**Overview of point defects in crystals that contain selenium with calculated change in volume per atom and distance to the site's neighbours**

This table gives calculated values, not measured ones: the change in volume per atom and distance to the site's neighbours of 17 point defects in crystals that contain selenium, obtained with PBEsol in VASP.

```
crystal      crystal structure                                           defect  change in volume (%)  mean distance to neighbours (Å)
BaTeSe                      Cc                                           25% Cl                -3.753                           2.7839
CdSe                  wurtzite                                         5.56% Be                -2.729                           2.2879
Pb5Te4Se                  R-3m                                         6.67% Al                -1.972                           2.9211
ZnCd4Se5                 I-4m2                                            10% P                -1.460                           2.4994
TaCu3Se3S                  R3m                       Ti-doped, cell of 32 atoms                -0.522                           2.3778
HgCdSe2                   P3m1                       Al-doped, cell of 32 atoms                -0.311                           2.4557
MnSe2O6                 P2_1/c                                         12.5% Sb                -0.188                           1.9731
Mg2Cd2Te3Se                R3m                       Sb-doped, cell of 32 atoms                -0.162                           2.7635
MgSe               zinc blende                                          3.7% Al                -0.141                           2.4532
ZnHgSe2                    R3m   25% Ga, −1% biaxial strain in the (0001) plane                -0.068                           2.5117
InAgSe2                  I-42d                                         12.5% Zn                -0.026                           2.4900
Cd5Se2S3                   R3m                                         16.7% Sb                 1.220                           2.7292
ZnHgSeS                   Pmm2  12.5% Cl, +3% biaxial strain in the (001) plane                 1.334                           2.7740
HfSnSe2S2                   Cm                                           25% Cl                 1.930                           2.7416
ZnCdSeS                   Pmm2                       Cl-doped, cell of 32 atoms                 2.217                           2.6915
CuSeCN                     R3m                       Cl-doped, cell of 32 atoms                 4.152                           1.6017
Li2H2SeO5                 P2_1                                           25% Hg                 4.758                           2.5808
```

In this table, the distance to the site's neighbours and the change in volume per atom show no clear relation. For the 3 crystals that contain tellurium, the mean distance to the site's neighbours comes to 2.8228 Å. The remaining crystals average 2.4405 Å.